### Crystals of space group P-3m1, calculated mean nearest-neighbour distance, density and formation energy

18 crystals of space group P-3m1. Columns: mean nearest-neighbour distance, density and formation energy. Values calculated with r2SCAN+D3(BJ), run in VASP 6.6.1. Mean atomic mass: taken from the formula, not computed.

```
crystal,mean nearest-neighbour distance (Å),density (g/cm³),formation energy (eV/atom),mean atomic mass (u)
MgAl2H8,1.6269,1.090,-0.08,8
SiH,1.4876,1.514,0.04,15
ZrMo2O8,1.7842,3.965,-2.57,37
Zr3SnS8,2.5685,3.922,-1.49,54
In2CdSnO6,2.1124,6.935,-1.59,56
ZrSnS4,2.5658,4.105,-1.22,56
Mg2Ga2Te2S3,2.4271,4.196,-1.07,60
TaMoS4,2.4336,6.005,-1.14,68
HfWS4,2.4733,6.845,-1.23,82
ReWS4,2.3961,7.730,-0.68,83
Zr2TeSe3,2.7424,5.671,-1.44,91
CuI,2.5759,6.051,-0.35,95
Pt2TeS3,2.4368,8.167,-0.46,102
TaWSe4,2.5609,8.822,-0.75,113
CsRb2I3,3.8187,4.294,-1.93,114
GaTlTeSe,2.6418,6.591,-0.29,120
Cs2RbI3,3.8820,4.410,-1.95,122
WTeSe,2.6009,9.434,-0.32,130
```

Range of density: from 1.090 g/cm³ for MgAl2H8 to 9.434 g/cm³ for WTeSe. In most rows a higher mean atomic mass goes with a higher density.

CsRb2I3 and In2CdSnO6 go against the trend. Mean atomic mass: 114 u and 56 u. Density: 4.294 g/cm³ and 6.935 g/cm³, so the density of CsRb2I3 is lower. CsRb2I3 is the less dense of the two even though its atoms are heavier. The reason is space: the volume per atom is 44.118 Å³ for CsRb2I3, against 13.332 Å³ for In2CdSnO6. Averaged over the 4 crystals that contain tungsten, the density is 8.208 g/cm³. Over the rest it is 4.780 g/cm³. The mean atomic mass of TaWSe4 (113 u) is close to that of CsRb2I3 (114 u), but their density values are 8.822 g/cm³ and 4.294 g/cm³.